The table gives the effective hole mass and effective electron mass calculated for 13 crystals of two elements. The calculations were performed with GPAW at the LDA level. Prior to these calculations, all structures were relaxed at the r2SCAN+D3(BJ) level. No calculation is involved in the mean atomic mass, which is fixed by the formula of each compound.

| crystal | mean atomic mass (u) | hole mass (mₑ) | electron mass (mₑ) |
|---|---|---|---|
| As2S3 (P2_1/c) | 49.2 | 1.08 | 0.9 |
| SiSe2 (Ibam) | 62.0 | 1.33 | 0.6 |
| MoS2 (P6_3/mmc) | 53.4 | 0.73 | 0.6 |
| HfSe2 (CdI2 type) | 112.1 | 0.22 | 0.4 |
| BeCl2 (Ibam) | 26.6 | 2.92 | 0.4 |
| HgS (Pnma) | 116.3 | 0.73 | 0.3 |
| TeI (C2/m) | 127.2 | 0.90 | 0.3 |
| HgSe (Pnma) | 139.8 | 0.60 | 0.3 |
| MgI2 (CdI2 type) | 92.7 | 0.65 | 0.2 |
| CuI (P3m1) | 95.2 | 0.63 | 0.2 |
| HgI2 (P4_2/nmc) | 151.5 | 0.48 | 0.2 |
| GaSe (R3m) | 74.3 | 0.21 | 0.1 |
| Bi2Te3 (R-3m) | 160.2 | 0.13 | 0.1 |

On the whole, crystals with a larger effective electron mass are found to have a larger effective hole mass. This tendency does not hold for HfSe2 and MgI2. Although HfSe2 has the larger effective electron mass of the two (0.4 mₑ against 0.2 mₑ), its effective hole mass, 0.22 mₑ, is smaller than that of MgI2, 0.65 mₑ.